The table below gathers 17 crystals that contain sulfur and gives their Debye temperature, elastic constant C33 and bulk modulus, all calculated with PET-OMAD-S in UPET 0.3.1.

\begin{tabular}{lrrrr}
\hline
crystal & structure & elastic Debye temperature (K) & C33 (GPa) & bulk modulus (GPa) \\
\hline
NaInS2 & I-42d & 174 & 24 & 27.34 \\
Ag6SbPS6 & R3 & 121 & 35 & 30.81 \\
Al2TeS2 & I4\_1md & 286 & 48 & 29.67 \\
AlGaHgS4 & I-4 & 266 & 57 & 39.82 \\
CdBi2S4 & I-42d & 204 & 64 & 49.69 \\
Mg2HgS3 & P3m1 & 233 & 86 & 56.76 \\
Cd2SeS & R3m & 192 & 86 & 55.03 \\
CdHg3TeS3 & P3m1 & 150 & 88 & 51.97 \\
Zn4CdS5 & I-4m2 & 316 & 98 & 72.26 \\
AuSbS2 & R-3m & 142 & 106 & 90.39 \\
MgPb2S3 & P-3m1 & 282 & 115 & 60.07 \\
MgZn2CdS4 & R3m & 296 & 115 & 65.22 \\
Ca2CdSnS4 & P4/mmm & 332 & 137 & 62.65 \\
CaPbS2 & P4/mmm & 277 & 137 & 56.55 \\
Sc2GeS4 & I-4m2 & 420 & 158 & 71.20 \\
Zn2BeS3 & P3m1 & 415 & 163 & 81.02 \\
ScNbCS & R3m & 578 & 257 & 157.54 \\
\hline
\end{tabular}

As a rule, crystals with a higher bulk modulus here also have a higher elastic constant C33, though the pattern is not without exceptions. Zn4CdS5 and CaPbS2 go against the tendency: Zn4CdS5 has the higher bulk modulus of the two (72.26 GPa against 56.55 GPa), while its elastic constant C33 is lower (98 GPa against 137 GPa). The highest elastic constant C33 in the table belongs to ScNbCS, at 257 GPa, while NaInS2 sits at the other end with 24 GPa.